This table gives calculated values of the effective hole mass and effective electron mass for 8 crystals of space group Pm, obtained with optB86b-vdW in VASP 6.6.1. The crystal structures were relaxed beforehand with PBEsol.

| crystal | hole mass (mₑ) | electron mass (mₑ) |
|---|---|---|
| In4Se3S | 0.280 | 0.2 |
| In4SeS3 | 0.329 | 0.2 |
| Zr2TiPb3O9 | 0.573 | 0.3 |
| Sc3BN4 | 0.944 | 0.9 |
| HfSi2GeO8 | 1.647 | 0.6 |
| LaYScBiO6 | 2.393 | 1.0 |
| LaScAlBiO6 | 2.461 | 1.0 |
| Na6Mn2AsPC2O14 | 3.262 | 0.6 |

The mean effective electron mass is 1.0 mₑ for the 3 crystals that contain scandium and 0.4 mₑ for all others. Sorted by effective hole mass, the crystals fall roughly into the same order by effective electron mass. A larger effective hole mass usually comes with a larger effective electron mass. Na6Mn2AsPC2O14 and LaYScBiO6 run against this tendency. Although the effective hole mass of Na6Mn2AsPC2O14 is larger, 3.262 mₑ as against 2.393 mₑ, its effective electron mass (0.6 mₑ) is smaller than that of LaYScBiO6 (1.0 mₑ).